### Data set: point defects in crystals that contain arsenic and their maximum gap near the Fermi level and change in volume per atom

The table lists 12 point defects in crystals that contain arsenic together with their maximum gap near the Fermi level and change in volume per atom. All values were calculated with PBE in VASP.

```
crystal,crystal structure,defect,max. gap near the Fermi level (eV),change in volume (%)
AlBAs2,R3m,"Ge-doped, cell of 28 atoms",0.2,4.17
Al3In3SbAs5,Cm,11.1% Zn,0.3,-0.18
K5Sr2As3,I4/mmm,"Se-doped, cell of 30 atoms",0.3,0.58
Ga4As3P,Cm,6.25% Si,0.4,0.62
Al3SbAs2,P3m1,"P-doped, cell of 24 atoms",0.6,-1.01
AlInAsP,P3m1,"Te-doped, cell of 36 atoms",0.6,1.59
LiBeAs,P4/nmm,"Se-doped, cell of 24 atoms",0.9,1.06
Al2Ga2AsP3,Amm2,25% Cd,1.0,2.69
Al3InAs4,P-43m,"Mg-doped, cell of 32 atoms",1.1,0.98
GaAl3As4,P-4m2,"Zn-doped, cell of 32 atoms",1.3,-0.13
Al2AsP,Cm,"Sn-doped, cell of 36 atoms",1.5,1.06
AlAs,zinc blende,"P-doped, cell of 32 atoms",1.5,-0.77
```

The largest change in volume per atom in the table belongs to Ge-doped AlBAs2, at 4.17 %. The smallest belongs to P-doped Al3SbAs2, at -1.01 %. Does the maximum gap near the Fermi level follow the change in volume per atom? For these crystals, no clear pattern emerges.